Listed below are formation energy and mean nearest-neighbour distance for 6 crystals of space group P-6m2. None of the values is measured, since all come from PET-MAD-S 1.6 calculations in UPET.

```
crystal,formation energy (eV/atom),mean nearest-neighbour distance (Å)
TiNb5N6,-1.4400,2.19
HfNb5N6,-1.4366,2.21
ZrNb5N6,-1.4370,2.21
MgCdPF,-1.3192,2.39
Li6BiSb,-0.6872,2.73
Pb3TeSe2,-0.4702,3.06
```

The data show a tendency for the mean nearest-neighbour distance and the formation energy to move together. A crystal with a larger mean nearest-neighbour distance mostly has a higher formation energy. Averaged over the 3 crystals that contain niobium, the formation energy is −1.4379 eV/atom. For the rest of the table the mean is −0.8255 eV/atom.